For 15 crystals of the Cu3Au type, the lattice parameter a, maximum zone-centre phonon frequency without LO shift and minimum optical phonon frequency were calculated with PET-OMat-S in UPET. The values are collected in the following table. The mean atomic mass in the table is not a calculated result but follows directly from the chemical formula.

```
crystal  mean atomic mass (u)  a (Å)  max. phonon at Γ, no LO shift (cm⁻¹)  min. optical phonon at Γ (cm⁻¹)
CoNi3                    58.8  3.508                                 275.4                           202.28
Nb3Si                    76.7  4.086                                 271.9                           193.88
Zn3Mo                    73.0  3.867                                 233.3                           155.99
Nb3Cu                    85.6  4.072                                 226.8                           151.25
NbZn3                    72.3  3.942                                 234.4                           145.11
Nb3Ag                    96.6  4.172                                 219.8                           136.13
ZnAl3                    36.6  4.022                                 291.5                           121.00
TaIr3                   189.4  3.924                                 168.8                           120.69
Pt3Rh                   172.0  3.933                                 194.4                           117.51
YPt3                    168.5  4.120                                 189.6                           109.98
ZnPt3                   162.7  3.928                                 183.1                            91.07
AlAg3                    87.6  4.093                                 185.3                            86.98
Al3Au                    69.5  4.033                                 277.1                            72.57
VAu3                    160.5  4.124                                 161.9                            69.38
La3Tl                   155.3  5.080                                  93.2                            31.24
```

With 291.5 cm⁻¹, the maximum zone-centre phonon frequency without LO shift of ZnAl3 is the highest in the table. That of La3Tl, 93.2 cm⁻¹, is the lowest. The maximum zone-centre phonon frequency without LO shift and the mean atomic mass tend to move in opposite directions: where the maximum zone-centre phonon frequency without LO shift is higher, the mean atomic mass is mostly lower. Pt3Rh and La3Tl run against this tendency. Pt3Rh has the higher maximum zone-centre phonon frequency without LO shift of the two (194.4 cm⁻¹ and 93.2 cm⁻¹), while its mean atomic mass is higher (172.0 u and 155.3 u). ZnPt3 and AlAg3 have nearly the same maximum zone-centre phonon frequency without LO shift, 183.1 cm⁻¹ and 185.3 cm⁻¹, but clearly different values of mean atomic mass, 162.7 u and 87.6 u. The mean maximum zone-centre phonon frequency without LO shift is 251.3 cm⁻¹ among the 3 crystals that contain aluminium and 204.4 cm⁻¹ among the others.